# Calculated density and lattice parameter a of crystals of space group P-3m1 that contain carbon

What follows is a table of density and lattice parameter a for 9 crystals of space group P-3m1 that contain carbon, computed with Quantum ESPRESSO at the LDA level. Unlike the other columns, the mean atomic mass is not calculated in these runs. It is derived from the formula alone.

\begin{tabular}{lrrr}
\hline
crystal & density (g/cm³) & mean atomic mass (u) & a (Å) \\
\hline
Na2PdC2 & 3.4 & 35.3 & 4.352 \\
Ge3C & 5.3 & 57.5 & 3.698 \\
Si3C & 2.5 & 24.1 & 3.551 \\
Sn3C & 6.7 & 92.0 & 3.540 \\
Hf3CN2 & 13.9 & 95.9 & 3.190 \\
TiNbAlC & 5.4 & 44.9 & 3.046 \\
Nb4Al2CN & 6.8 & 56.5 & 3.036 \\
TiMoC2 & 6.8 & 42.0 & 2.990 \\
WMoC2 & 12.4 & 76.0 & 2.877 \\
\hline
\end{tabular}

Among the crystals listed, the largest lattice parameter a belongs to Na2PdC2 (4.352 Å) and the smallest lattice parameter a to WMoC2 (2.877 Å). As a rule, though not without exceptions, the crystals whose density is higher are those whose lattice parameter a is smaller. Set against TiMoC2, Hf3CN2 breaks the pattern: with 13.9 g/cm³ its density is higher than the 6.8 g/cm³ of TiMoC2, but with 3.190 Å its lattice parameter a is larger than the 2.990 Å of TiMoC2.